Computed values of the change in volume per atom and distance to the site's neighbours are given for 8 point defects in crystals that contain zinc. We used PET-OMAD-S within UPET 0.3.1.

| crystal | crystal structure | defect | change in volume (%) | mean distance to neighbours (Å) |
|---|---|---|---|---|
| HgZnTe2 | P-4m2 | 12.5% Bi | 0.31 | 2.7293 |
| ZnTe | zinc blende | 12.5% Cl | -0.28 | 2.6982 |
| ZnCdSe2 | R3m | Hg-doped, cell of 28 atoms | 1.67 | 2.6627 |
| Lu2Zn17 | R-3m | Cd-doped, cell of 38 atoms | 1.60 | 2.6627 |
| ZnCuTeS | R3m | 25% Sb | 5.96 | 2.6310 |
| TiZnIr2 | Heusler | 25% W | 1.13 | 2.6281 |
| ZnS | zinc blende | 6.25% Br | 1.95 | 2.6141 |
| MgZnO2 | P3m1 | 16.7% F | 4.44 | 2.2251 |

Crystals with a larger distance to the site's neighbours tend to have a smaller change in volume per atom. The trend is not strict. Compare Hg-doped ZnCdSe2 with TiZnIr2 with 25% W. The distance to the site's neighbours is larger for Hg-doped ZnCdSe2 (2.6627 Å against 2.6281 Å). The change in volume per atom is larger for Hg-doped ZnCdSe2 (1.67 % against 1.13 %). The comparison of ZnCuTeS with 25% Sb with ZnS with 6.25% Br gives another counterexample. For ZnCuTeS with 25% Sb, the distance to the site's neighbours is 2.6310 Å, and for ZnS with 6.25% Br, it is 2.6141 Å. Despite the larger distance to the site's neighbours, ZnCuTeS with 25% Sb has a change in volume per atom of 5.96 %, which is larger than the 1.95 % of ZnS with 6.25% Br.